# Crystals with the rock-salt structure: density and lattice parameter a

Density and lattice parameter a, calculated with HSE06 in VASP 6.6.1, for 11 crystals with the rock-salt structure. Values are below. Mean atomic mass is not a calculated result. It follows from the formula.

| crystal | mean atomic mass (u) | density (g/cm³) | a (Å) |
|---|---|---|---|
| AlN | 20.5 | 4.16 | 4.031 |
| PtSe | 137.0 | 12.70 | 5.233 |
| SnS | 75.4 | 5.16 | 5.789 |
| CdSe | 95.7 | 6.85 | 5.705 |
| HfC | 95.3 | 12.78 | 4.626 |
| NaCl | 29.2 | 2.15 | 5.651 |
| ZrB | 51.0 | 5.79 | 4.893 |
| SnAs | 96.8 | 6.88 | 5.718 |
| GaAs | 72.3 | 6.36 | 5.325 |
| BN | 12.4 | 3.95 | 3.469 |
| KBr | 59.5 | 2.66 | 6.670 |

Density runs from 2.15 g/cm³ for NaCl up to 12.78 g/cm³ for HfC. Crystals with a higher density mostly have a higher mean atomic mass too. Not without exceptions. Compare AlN and KBr. AlN has the higher density, 4.16 g/cm³ against 2.66 g/cm³. But its mean atomic mass is lower, 20.5 u against 59.5 u. Why is KBr less dense than AlN, with heavier atoms? The volume per atom is 37.09 Å³ for KBr and 8.19 Å³ for AlN. Density is mean atomic mass divided by volume per atom. The extra volume outweighs the extra mass.